### Results for crystals that contain oxygen: density and band gap

The following table holds density and band gap of 7 crystals that contain oxygen, as computed with r2SCAN in the unnamed code.

| crystal | structure | density (g/cm³) | band gap (eV) |
|---|---|---|---|
| ZnIn2SiO6 | P-6m2 | 6.0 | 0.000 |
| LiBiO3 | P2_1/c | 6.5 | 1.008 |
| Cd2SiO4 | Pbam | 7.0 | 1.692 |
| NaCoO2 | R-3m | 5.1 | 1.781 |
| W3TeO12 | Pmm2 | 6.6 | 1.782 |
| PbZrO3 | Imma | 8.1 | 2.565 |
| YScAl2O6 | P-3m1 | 4.3 | 4.672 |

The density is highest for PbZrO3 (8.1 g/cm³) and lowest for YScAl2O6 (4.3 g/cm³). The density does not follow the band gap in any clear way here.